The table below lists the ionisation energy and band gap of 9 films with (11-20) faces that contain arsenic, all calculated with HSEsol in VASP. Before these calculations, all structures had been relaxed with r2SCAN.

| crystal | crystal structure | film | ionisation energy (eV) | band gap (eV) |
|---|---|---|---|---|
| AlGaSbAs(11-20) | R3m | 6.3 Å | 5.40 | 0.666 |
| RbPb2AsBr2(11-20) | P-6m2 | 6.4 Å | 4.88 | 1.067 |
| KHgAs(11-20) | P6_3/mmc | 9.0 Å | 4.33 | 1.405 |
| AlInAs2(11-20) | P3m1 | 6.2 Å | 5.78 | 1.536 |
| B3SbAs2(11-20) | P3m1 | 3.5 Å | 5.77 | 1.894 |
| NaBeAs(11-20) | P6_3/mmc | 9.6 Å | 5.04 | 2.127 |
| Ga2AsP(11-20) | R3m | 3.9 Å | 5.90 | 2.417 |
| InAs(11-20) | wurtzite | 4.3 Å | 5.80 | 2.432 |
| Al3As2P(11-20) | P3m1 | 4.0 Å | 6.33 | 2.824 |

The band gap and the ionisation energy follow each other fairly well. A larger band gap usually means a higher ionisation energy. Not every crystal fits, though. KHgAs(11-20) has a band gap of 1.405 eV against 0.666 eV for AlGaSbAs(11-20), but its ionisation energy, at 4.33 eV, is lower than the 5.40 eV of AlGaSbAs(11-20). Among these crystals, Al3As2P(11-20) has the largest band gap, at 2.824 eV, while AlGaSbAs(11-20) has the smallest band gap, at 0.666 eV.